**Calculated density of states near the Fermi level, mean nearest-neighbour distance and surface energy for films with (001) faces**

This memo covers 13 films with (001) faces. For each, density of states near the Fermi level, mean nearest-neighbour distance and surface energy were calculated with PBE, using Quantum ESPRESSO.

| crystal | crystal structure | film | DOS within 0.2 eV of the Fermi level (states/eV per atom) | mean nearest-neighbour distance (Å) | surface energy (J/m²) |
|---|---|---|---|---|---|
| Zr2Ag(001) | I4/mmm | 18.2 Å | 1.097 | 3.017 | 2.296 |
| Al5Cd(001) | P2/m | 7.2 Å | 0.465 | 2.889 | 0.778 |
| CrTe(001) | rock salt | 14.3 Å | 0.521 | 2.818 | 0.328 |
| W(001) | bcc | 20.7 Å | 0.704 | 2.720 | 4.027 |
| Tc(001) | fcc | 7.7 Å | 1.280 | 2.636 | 3.009 |
| Ta2NbSi3Ge3(001) | C2 | 6.7 Å | 0.783 | 2.625 | 2.052 |
| Ni3Au2Sn2(001) | C2/m | 5.0 Å | 0.654 | 2.563 | 0.839 |
| Al2Ni(001) | Immm | 12.0 Å | 0.528 | 2.563 | 1.590 |
| Ni2CuSn(001) | Cmcm | 8.6 Å | 0.604 | 2.562 | 1.131 |
| TiSi(001) | Pnma | 7.5 Å | 1.064 | 2.461 | 2.432 |
| ZrHfN2(001) | I4_1/amd | 4.6 Å | 0.512 | 2.219 | 1.475 |
| Mo2C(001) | Pbcn | 5.2 Å | 0.690 | 2.043 | 2.833 |
| LaNiBN(001) | P4/nmm | 22.4 Å | 0.517 | 1.908 | 0.816 |

- W(001) has the highest surface energy in the table, at 4.027 J/m². CrTe(001) has the lowest, at 0.328 J/m².
- The trend is positive. Crystals whose density of states near the Fermi level is higher usually show a higher surface energy.
- Zr2Ag(001) and W(001) do not fit. With 1.097 states/eV per atom against 0.704 states/eV per atom, Zr2Ag(001) has the higher density of states near the Fermi level. Its surface energy, 2.296 J/m², is nonetheless lower than that of W(001), 4.027 J/m².
- Grouped by whether they contain nickel: mean surface energy is 1.094 J/m² for the 4 that do and 2.137 J/m² for those that do not.